### Table of band gap, surface energy and maximum atomic spin moment for films with (11-20) faces

This section reports the band gap, surface energy and maximum atomic spin moment of 8 films with (11-20) faces. The values were calculated with Quantum ESPRESSO 7.5, using PBEsol.

| crystal | crystal structure | film | band gap (eV) | surface energy (J/m²) | max. spin moment of an atom (μB) |
|---|---|---|---|---|---|
| CoPd(11-20) | WC type | 8.0 Å | 0.0 | 2.10 | 2.06 |
| Co2PBr(11-20) | P-6m2 | 4.8 Å | 0.0 | 0.75 | 1.14 |
| MnAsO3(11-20) | R3m | 10.9 Å | 0.0 | 0.65 | 3.19 |
| Mn2SeS(11-20) | P3m1 | 6.0 Å | 0.0 | 0.46 | 3.89 |
| Ni2Pd(11-20) | CdI2 type | 3.9 Å | 0.0 | 2.23 | 0.91 |
| SrMn2P2(11-20) | P-3m1 | 7.5 Å | 0.0 | 1.19 | 2.42 |
| VC(11-20) | WC type | 5.6 Å | 0.0 | 2.84 | 0.15 |
| MnNiTe2(11-20) | R-3m | 7.6 Å | 0.0 | 0.67 | 3.99 |

The surface energies range from 0.46 J/m² for Mn2SeS(11-20) to 2.84 J/m² for VC(11-20). An inverse relation between surface energy and maximum atomic spin moment is observed: a higher surface energy mostly goes with a smaller maximum atomic spin moment. Compare CoPd(11-20) and Co2PBr(11-20): the surface energy is higher for CoPd(11-20) (2.10 J/m² against 0.75 J/m²), whereas the maximum atomic spin moment of CoPd(11-20) is larger (2.06 μB against 1.14 μB). This does not follow the tendency. The 4 crystals that contain manganese have a mean surface energy of 0.74 J/m², against 1.98 J/m² for the rest.